**Table of minimum direct gaps for crystals that contain cadmium**

The following table reports calculated minimum direct gaps for 16 crystals that contain cadmium. The calculations were made with TASK, and VASP 6.6.1 was used throughout. Before these calculations, the structures were relaxed with a different method, HSE06. The column of mean atomic mass is derived from the chemical formulae rather than from the calculations.

| crystal | minimum direct gap (eV) | mean atomic mass (u) |
|---|---|---|
| CdTe (zinc blende) | 1.904 | 120 |
| CdP2 (Pna2_1) | 2.430 | 58 |
| CdGeN2 (Pna2_1) | 2.097 | 53 |
| MgCd4Te4Se (R3m) | 1.812 | 106 |
| Cd4HgTe4Se (R3m) | 0.928 | 124 |
| CdS (zinc blende) | 2.604 | 72 |
| BeCd4Te4Se (R3m) | 1.787 | 105 |
| CdPb4Te5 (C2/m) | 1.742 | 158 |
| Cd4HgTe4Se (Imm2) | 1.167 | 124 |
| CdTe (wurtzite) | 1.961 | 120 |
| CdHgS2 (Pna2_1) | 1.474 | 94 |
| Cd2SnO4 (Pbam) | 2.001 | 58 |
| ZnCdSi2As4 (I-4) | 1.955 | 67 |
| ZnCd4Te4Se (R3m) | 1.647 | 110 |
| Mg5CdO6 (P-6m2) | 3.249 | 27 |
| Sr3CdO4 (Pm-3m) | 1.923 | 55 |

The minimum direct gap ranges from 0.928 eV for Cd4HgTe4Se (R3m) to 3.249 eV for Mg5CdO6. In general, a higher mean atomic mass is accompanied by a smaller minimum direct gap, though the relation is not strict. An exception is found in CdTe (zinc blende) and CdHgS2. The mean atomic mass of CdTe (zinc blende) is higher (120 u against 94 u), but its minimum direct gap, at 1.904 eV, is larger than that of CdHgS2, at 1.474 eV. A further exception is found in CdS and Sr3CdO4: CdS has the higher mean atomic mass (72 u against 55 u), yet its minimum direct gap (2.604 eV) is larger than that of Sr3CdO4 (1.923 eV). Taking separately the 3 crystals that contain mercury, one obtains a mean minimum direct gap of 1.190 eV. The remaining crystals give 2.086 eV.